Using VASP 6.6.1 and TPSS, the electron affinity, minimum direct gap and ionisation energy were calculated for 9 films that contain zinc, as listed in the table below. Before these calculations, all structures had been relaxed with PBEsol.

```
crystal            crystal structure                     film  electron affinity (eV)  minimum direct gap (eV)  ionisation energy (eV)
MgZn3SeS3(010)                    Cm                    9.7 Å                     3.3                      2.8                    6.12
MgZn3Se2S2(11-20)               P3m1                    9.8 Å                     3.3                      2.5                    5.87
Zn2SeS(11-20)                    R3m                    7.8 Å                     3.5                      2.4                    5.90
ZnCd2SeS2(100)                 I-4m2                    4.1 Å                     3.4                      2.2                    5.61
InGaZnO4(11-20)                  R3m                    8.3 Å                     4.5                      1.7                    6.03
Mg2ZnO3(10-10)                 P-3m1                   10.4 Å                     3.7                      0.2                    3.87
ZnCl2(100)                    Pna2_1                    6.4 Å                     2.7                      4.8                    7.49
Mg3ZnO4(110)                       –  12 Å, Zn at the surface                     4.2                      1.5                    5.67
Mg3Zn2O5(110)                      –   7 Å, Zn at the surface                     4.5                      1.2                    5.62
```

Looking at the ionisation energy, Mg2ZnO3(10-10) is at the low end of the table with 3.87 eV and ZnCl2(100) at the high end with 7.49 eV. In general, where the ionisation energy is higher, the minimum direct gap is larger too, with some exceptions. InGaZnO4(11-20) does not fit this tendency. Its ionisation energy is higher than that of MgZn3Se2S2(11-20) (6.03 eV against 5.87 eV), yet its minimum direct gap is smaller (1.7 eV against 2.5 eV). Likewise, Mg3ZnO4(110) does not follow the pattern relative to ZnCd2SeS2(100). Its ionisation energy is higher (5.67 eV, compared with 5.61 eV for ZnCd2SeS2(100)), and yet its minimum direct gap of 1.5 eV is smaller than the value of 2.2 eV for ZnCd2SeS2(100). The 4 crystals that contain oxygen have a mean ionisation energy of 5.30 eV, the others one of 6.20 eV.